### Computed lattice parameter b, minimum direct gap and onset of strong absorption for crystals of space group Amm2

Computed with HSE06 (VASP): lattice parameter b, minimum direct gap and onset of strong absorption for 7 crystals of space group Amm2. Mean atomic mass comes straight from the formula, not from the calculations.

| crystal | b (Å) | minimum direct gap (eV) | onset of absorption above 10 per μm (eV) | mean atomic mass (u) |
|---|---|---|---|---|
| Ba3SnO4 | 7.94 | 3.2 | 3.6 | 74.34 |
| Ba3PbO4 | 7.89 | 3.3 | 3.7 | 85.40 |
| Ba3CdO4 | 7.84 | 1.6 | 3.5 | 73.55 |
| TaTlF8 | 6.54 | 4.1 | 5.6 | 53.73 |
| NbTlF8 | 6.51 | 4.3 | 5.7 | 44.93 |
| TlSbF8 | 6.43 | 3.5 | 5.5 | 47.81 |
| VTlF8 | 6.26 | 4.2 | 4.8 | 40.73 |

NbTlF8 tops the table in onset of strong absorption with 5.7 eV, while Ba3CdO4 sits at the bottom with 3.5 eV. A higher onset of strong absorption usually goes with a larger minimum direct gap. TaTlF8 and VTlF8 go against this: TaTlF8 has the higher onset of strong absorption (5.6 eV vs 4.8 eV), yet its minimum direct gap is smaller (4.1 eV vs 4.2 eV). Averaged over the 3 crystals that contain oxygen, the onset of strong absorption is 3.6 eV, against 5.4 eV for the rest.